Elastic constant C12, maximum zone-centre phonon frequency without LO shift, mean nearest-neighbour distance and transverse speed of sound of crystals of space group P3m1 from calculation

Calculations with PET-OMat-S in UPET 0.3.1 supply the elastic constant C12, maximum zone-centre phonon frequency without LO shift, mean nearest-neighbour distance and transverse speed of sound of the 11 crystals of space group P3m1 gathered in the following table.

```
crystal      C12 (GPa)  max. phonon at Γ, no LO shift (cm⁻¹)  mean nearest-neighbour distance (Å)  transverse speed of sound (km/s)
W3Mo5N8          239.2                                 624.5                               2.1749                               4.2
CoNiCu           129.0                                 267.3                               2.4646                               2.9
ScAl2InN4         98.7                                 773.9                               1.9736                               4.1
TiTaC             90.4                                 613.7                               2.1551                               2.9
MnZn2CdO4         83.7                                 534.7                               2.0381                               2.4
NiAgAu4Sn6        62.4                                 226.4                               2.7689                               1.4
MnNiTeSe          61.6                                 178.3                               2.6170                               1.6
Al6SbP5           51.1                                 449.4                               2.4066                               3.8
Zn3Cd3SeS5        43.1                                 318.0                               2.4220                               2.2
AlIn5Sb3As3       28.7                                 327.8                               2.7012                               2.0
Mn2TeSe           28.0                                 203.9                               2.6073                               1.6
```

Between Mn2TeSe and W3Mo5N8 lies the full spread in elastic constant C12, from 28.0 GPa to 239.2 GPa. Broadly, the transverse speed of sound and the elastic constant C12 move in the same direction: the higher the one, the higher the other, with some exceptions. An exception appears with Al6SbP5 and MnZn2CdO4. Although Al6SbP5 has the higher transverse speed of sound (3.8 km/s against 2.4 km/s), its elastic constant C12 of 51.1 GPa is lower than the 83.7 GPa of MnZn2CdO4. For the 3 crystals that contain selenium, the elastic constant C12 averages 44.2 GPa, whereas the other crystals average 97.9 GPa.